# Table of shear modulus, volume per atom and transverse speed of sound: crystals of space group C2

For 18 crystals of space group C2 we have calculated the shear modulus, volume per atom and transverse speed of sound with MACE-MPA-0, and the runs were done in MACE. The results are tabulated below.

```json
[
  {"crystal": "CaCu2GeSe2S2", "shear modulus (GPa)": 10.9, "volume per atom (Å³)": 22.445, "transverse speed of sound (km/s)": 1.60},
  {"crystal": "Ta2NbSi4Ge2", "shear modulus (GPa)": 133.7, "volume per atom (Å³)": 15.041, "transverse speed of sound (km/s)": 3.91},
  {"crystal": "ScGaSi2O7", "shear modulus (GPa)": 67.9, "volume per atom (Å³)": 11.209, "transverse speed of sound (km/s)": 4.22},
  {"crystal": "AlGaInSb2As", "shear modulus (GPa)": 23.5, "volume per atom (Å³)": 29.618, "transverse speed of sound (km/s)": 2.18},
  {"crystal": "YAlSi2O7", "shear modulus (GPa)": 72.5, "volume per atom (Å³)": 11.287, "transverse speed of sound (km/s)": 4.37},
  {"crystal": "Mg2Ge2AsP3", "shear modulus (GPa)": 22.9, "volume per atom (Å³)": 23.028, "transverse speed of sound (km/s)": 2.65},
  {"crystal": "SiGeS2O2", "shear modulus (GPa)": 22.0, "volume per atom (Å³)": 19.287, "transverse speed of sound (km/s)": 2.79},
  {"crystal": "LaY2ScSi4O14", "shear modulus (GPa)": 48.5, "volume per atom (Å³)": 13.366, "transverse speed of sound (km/s)": 3.51},
  {"crystal": "ZnCu2SiSe2S2", "shear modulus (GPa)": 26.6, "volume per atom (Å³)": 20.124, "transverse speed of sound (km/s)": 2.41},
  {"crystal": "ZrSi2GeO8", "shear modulus (GPa)": 16.8, "volume per atom (Å³)": 17.202, "transverse speed of sound (km/s)": 2.45},
  {"crystal": "LuScSi2O7", "shear modulus (GPa)": 70.0, "volume per atom (Å³)": 12.262, "transverse speed of sound (km/s)": 3.83},
  {"crystal": "Pd5PtC2", "shear modulus (GPa)": 33.3, "volume per atom (Å³)": 13.619, "transverse speed of sound (km/s)": 1.71},
  {"crystal": "Si3C2O10", "shear modulus (GPa)": 26.0, "volume per atom (Å³)": 15.642, "transverse speed of sound (km/s)": 3.70},
  {"crystal": "Al8CoCu3", "shear modulus (GPa)": 39.9, "volume per atom (Å³)": 14.564, "transverse speed of sound (km/s)": 3.00},
  {"crystal": "Al8Cu3Ir", "shear modulus (GPa)": 43.5, "volume per atom (Å³)": 15.162, "transverse speed of sound (km/s)": 2.82},
  {"crystal": "Al2Ga3InP6", "shear modulus (GPa)": 41.3, "volume per atom (Å³)": 21.785, "transverse speed of sound (km/s)": 3.40},
  {"crystal": "Al8Cu3Ru", "shear modulus (GPa)": 41.8, "volume per atom (Å³)": 15.139, "transverse speed of sound (km/s)": 3.00},
  {"crystal": "ZrHf5O2", "shear modulus (GPa)": 62.0, "volume per atom (Å³)": 17.312, "transverse speed of sound (km/s)": 2.26}
]
```

The volume per atom is largest for AlGaInSb2As (29.618 Å³) and smallest for ScGaSi2O7 (11.209 Å³). Volume per atom and shear modulus broadly run against each other here: a larger volume per atom usually comes with a lower shear modulus. It does not hold for ZrHf5O2 against Pd5PtC2: volume per atom 17.312 Å³ against 13.619 Å³, but shear modulus 62.0 GPa against 33.3 GPa, so the shear modulus of ZrHf5O2 is higher. Ta2NbSi4Ge2 and Al8Cu3Ir have almost the same volume per atom (15.041 Å³ and 15.162 Å³), yet their values of shear modulus differ clearly: 133.7 GPa against 43.5 GPa.